For 6 crystals of space group R-3m that contain nitrogen, lattice parameter a and effective hole mass were calculated with PBEsol in CP2K 2026.2 and are tabulated below.

```
crystal   a (Å)  hole mass (mₑ)
KN3        4.16             2.2
ScGaN2     3.12             0.6
Y2ScGaN4   3.30             0.6
RbTaN2     3.17             0.4
CaCN2      3.66             0.8
ScInN2     3.26             0.4
```

Where the lattice parameter a is larger, the effective hole mass is usually larger too. An exception is ScInN2: its lattice parameter a is larger than that of ScGaN2 (3.26 Å against 3.12 Å), yet its effective hole mass is smaller (0.4 mₑ against 0.6 mₑ).